**Calculated electron affinity, ionisation energy and minimum direct gap of films with (110) faces**

The electron affinity, ionisation energy and minimum direct gap of 8 films with (110) faces are shown below. They were computed with CP2K 2026.2 at the LDA level. Before the calculations, all structures were relaxed with PBE.

```
crystal       crystal structure                    film  electron affinity (eV)  ionisation energy (eV)  minimum direct gap (eV)
ZrGeTe4(110)             Cmc2_1                   3.8 Å                   4.075                   5.152                    1.123
K2NaCl3(110)             I4/mmm                  12.4 Å                   1.917                   6.456                    4.539
SiC(110)            zinc blende        15.5 Å, H-capped                   3.320                   5.028                    1.730
GaAs(110)           zinc blende                  10.2 Å                   4.239                   4.983                    0.794
SnSiO4(110)            I4_1/amd                   9.3 Å                   6.762                   8.268                    1.506
SiGeO4(110)              C222_1                  15.2 Å                   4.548                   8.569                    4.060
Na4H3F(110)              P4/mmm                   4.8 Å                   1.387                   4.545                    3.163
TiO2(110)                     –  10 Å, O at the surface                   6.510                   7.733                    1.222
```

The ionisation energy and the electron affinity tend to rise together. A higher ionisation energy usually goes with a larger electron affinity. K2NaCl3(110) and GaAs(110) are an exception. K2NaCl3(110) has the higher ionisation energy (6.456 eV against 4.983 eV). Yet its electron affinity is smaller, at 1.917 eV against 4.239 eV. Averaged over the 3 crystals that contain oxygen, the ionisation energy is 8.190 eV. Averaged over the others, it is 5.233 eV.